### Band gaps of crystals of four elements

Below are the band gaps of 8 crystals of four elements. They were calculated with VASP, using PBEsol0. Structural relaxation had been done earlier with PBEsol, and those structures were used as input. Mean atomic masses were taken from the formulas and did not come from the calculations.

| crystal | band gap (eV) | mean atomic mass (u) |
|---|---|---|
| YSc2AlN4 (R3m) | 1.8 | 32.7 |
| Zn2InCuSe4 (I-42m) | 2.1 | 78.1 |
| YScInN3 (Imm2) | 2.9 | 48.5 |
| Cd2GeSnO6 (R3) | 3.2 | 51.2 |
| BaCaTi2O6 (P4/mmm) | 4.0 | 36.9 |
| Ba2NiWO6 (Fm-3m) | 4.8 | 61.3 |
| ScAl2GaN4 (P-42m) | 5.0 | 28.1 |
| BaLaBiCl8 (C2) | 5.1 | 69.9 |

In these results, mean atomic mass and band gap did not appear to be related in any clear way. At 5.1 eV, BaLaBiCl8 showed the largest band gap of the table. YSc2AlN4 showed the smallest band gap, at 1.8 eV. The 3 crystals that contain barium had a mean band gap of 4.6 eV, the others one of 3.0 eV.